## Minimum direct gap and ionisation energy of films with (100) faces

We calculated the minimum direct gap and ionisation energy of 6 films with (100) faces with LDA, using SIESTA 5.4.2, and collect the values below. Structures used here come from earlier relaxations with HSE06.

| crystal | crystal structure | film | minimum direct gap (eV) | ionisation energy (eV) |
|---|---|---|---|---|
| CdSn4Se5(100) | I4/m | 9.3 Å | 0.839 | 4.579 |
| AlCu2BS4(100) | I-4 | 10.1 Å | 1.012 | 5.638 |
| K2S3(100) | Cmc2_1 | 10.8 Å | 1.357 | 4.571 |
| SrCu2SiS4(100) | I-42m | 15.3 Å | 1.542 | 4.866 |
| SrO2(100) | Cmcm | 10.3 Å | 2.845 | 3.907 |
| ScHfTaO6(100) | P4_2nm | 4.8 Å | 3.908 | 7.941 |

ScHfTaO6(100) reaches the largest minimum direct gap in the table (3.908 eV), while CdSn4Se5(100) has the smallest (0.839 eV). Knowing the ionisation energy of a crystal here says little about its minimum direct gap. The 3 crystals that contain sulfur have a mean minimum direct gap of 1.304 eV, the others one of 2.531 eV.